For 14 point defects in crystals that contain cadmium, the defect formation energy and maximum shift of a host atom were calculated with LDA in VASP. The results are given below.

\begin{tabular}{lrrrr}
\hline
crystal & crystal structure & defect & defect formation energy (eV) & max. shift of a host atom (Å) \\
\hline
CdTe & zinc blende & Cd-on-Te antisite, cell of 32 atoms & 2.6 & 0.01 \\
Cd2TeS & P3m1 & H interstitial, cell of 37 atoms & 1.2 & 0.98 \\
Zn5CdTe3S3 & P3m1 & Te-on-S antisite (site 3 of 3), cell of 36 atoms & 0.8 & 0.23 \\
CdCu2O4 & I4\_1/amd & Cd vacancy, cell of 27 atoms & 4.7 & 0.10 \\
Mg3Zn2CdO6 & P3m1 & Zn vacancy (site 1 of 2), cell of 35 atoms & 5.9 & 0.34 \\
Li4Mg3Cd & R-3m & Li vacancy (next to 1 Cd, 6 Li and 7 Mg), cell of 31 atoms & 0.9 & 0.20 \\
Lu2CdS4 & spinel & Cd-on-S antisite, cell of 28 atoms & 4.5 & 0.49 \\
Cd3TeS2 & P3m1 & Cd vacancy (next to 1 S and 3 Te), −3\% biaxial strain in the (0001) plane, cell of 23 atoms & 1.1 & 0.41 \\
Cd5HgTe6 & P3m1 & Te-on-Cd antisite (site 5 of 5), cell of 36 atoms & 2.2 & 0.38 \\
Zn3CdO4 & P3m1 & Zn-on-Cd antisite, cell of 32 atoms & -1.2 & 0.24 \\
Mg2Zn3CdS6 & P3m1 & S vacancy (site 2 of 6), cell of 35 atoms & 4.2 & 0.49 \\
ZnCd3S4 & P3m1 & Zn interstitial, −2.4\% biaxial strain in the (0001) plane, cell of 33 atoms & 2.3 & 0.23 \\
MgZn2CdO4 & P3m1 & Zn-on-Cd antisite, cell of 32 atoms & -1.2 & 0.23 \\
MgZnCdHgTe4 & I-4 & Zn-on-Mg antisite, cell of 32 atoms & 0.9 & 0.12 \\
\hline
\end{tabular}

- The maximum shift of a host atom ranges from 0.01 Å for the Cd-on-Te antisite in CdTe to 0.98 Å for the H interstitial in Cd2TeS.
- No consistent trend links the maximum shift of a host atom to the defect formation energy across these crystals.
- A mean maximum shift of a host atom of 0.47 Å is found for the 6 crystals that contain sulfur. The other crystals average 0.20 Å.

All defects are neutral. Their energies refer to atoms exchanged with the pure elements.